## Surface energy, ionisation energy, electron affinity and mean nearest-neighbour distance for a set of films that contain copper

We calculated the surface energy, ionisation energy, electron affinity and mean nearest-neighbour distance of 12 films that contain copper. The method was r2SCAN, and the program was the unnamed code. The results fill the table below.

```
crystal           crystal structure    film  surface energy (J/m²)  ionisation energy (eV)  electron affinity (eV)  mean nearest-neighbour distance (Å)
SrCuAs(11-20)              P6_3/mmc   8.4 Å                  0.944                   3.457                   2.675                                 2.58
CuI(110)                zinc blende  19.0 Å                  0.142                   4.806                   2.934                                 2.58
Al2CuAgTe4(100)               I-42m   6.1 Å                  0.738                   5.263                   4.391                                 2.53
Mg2InCuS4(100)                I-42m   8.4 Å                  1.239                   5.183                   3.766                                 2.39
HfCu2Se3(110)                  C2/m   7.5 Å                  0.533                   5.402                   4.081                                 2.38
SrCu2SiS4(100)                I-42m   6.1 Å                  0.400                   5.026                   3.325                                 2.29
CuInS2(11-20)              P6_3/mmc   9.8 Å                  0.419                   5.630                   4.311                                 2.24
Cu2GeS3(010)                   Imm2  22.1 Å                  0.376                   4.800                   4.773                                 2.23
Cu2SiS3(110)                 Cmc2_1  16.3 Å                  0.454                   5.441                   4.061                                 2.16
LiCu2F5(001)                   Cmcm   4.9 Å                  0.576                   7.841                   6.546                                 1.87
ScGaCu2O4(11-20)              P-3m1   7.7 Å                  1.100                   4.322                   3.098                                 1.87
CuWO4(010)                     P2/c  11.0 Å                  0.955                   7.665                   7.310                                 1.84
```

LiCu2F5(001) has the highest ionisation energy in the table, at 7.841 eV. SrCuAs(11-20) has the lowest, at 3.457 eV. In most cases, the crystal with the higher ionisation energy also has the larger electron affinity. The tendency does not hold for Cu2SiS3(110) and Cu2GeS3(010). With 5.441 eV against 4.800 eV, Cu2SiS3(110) has the higher ionisation energy, but with 4.061 eV against 4.773 eV, its electron affinity is smaller.